**Maximum atomic spin moments of crystals of four elements**

For 6 crystals of four elements, the maximum atomic spin moments below were computed with LDA+U using SIESTA 5.4.2. Each structure was first relaxed with PBEsol. The mean atomic mass follows directly from the formula.

```
crystal,mean atomic mass (u),max. spin moment of an atom (μB)
LiFePO4 (Pnma),22.54,3.66
KNaNiF4 (I4mm),28.11,1.75
Cs2NaFeF6 (Fm-3m),45.86,4.24
LiTlNiF4 (I4mm),49.43,1.76
RbTlNiF4 (I4mm),60.65,1.77
TlNiAgF4 (I4mm),63.85,1.77
```

The maximum atomic spin moment ranges from 1.75 μB for KNaNiF4 to 4.24 μB for Cs2NaFeF6. Sorting by maximum atomic spin moment gives no clear order in mean atomic mass. The 3 crystals that contain thallium have a mean maximum atomic spin moment of 1.77 μB, the others one of 3.22 μB. KNaNiF4 and RbTlNiF4 almost match in maximum atomic spin moment (1.75 μB against 1.77 μB). Their mean atomic masses, 28.11 u and 60.65 u, do not.